### Results for films that contain palladium: surface energy and mean nearest-neighbour distance

Below are the surface energy and mean nearest-neighbour distance of 11 films that contain palladium. All values were calculated with PET-OMAD-S in UPET.

```
crystal         crystal structure    film  surface energy (J/m²)  mean nearest-neighbour distance (Å)
AuPdSn8(010)                 C222   5.9 Å                    0.4                               2.7579
PdPtSbI(11-20)               P3m1   4.2 Å                    0.4                               2.6305
PdS(11-20)              NiAs type   5.4 Å                    0.6                               2.3824
BaPd2As2(100)              I4/mmm   4.5 Å                    0.6                               2.5780
HgPd(110)                  P4/mmm  12.7 Å                    1.0                               2.7934
CaPd2Ge2(100)              I4/mmm   4.3 Å                    1.0                               2.5136
ScPdSb(110)          half-Heusler   4.4 Å                    1.3                               2.5758
Al4AuPd(11-20)               R-3m   4.2 Å                    1.3                               2.4982
PdPtSi2(010)               P2_1/m   5.4 Å                    1.6                               2.3898
PdPt(101)                  P4/mmm  11.2 Å                    1.6                               2.7282
NbPd3(100)                 I4/mmm   3.9 Å                    2.1                               2.6298
```

No clear relation between mean nearest-neighbour distance and surface energy showed up in this table.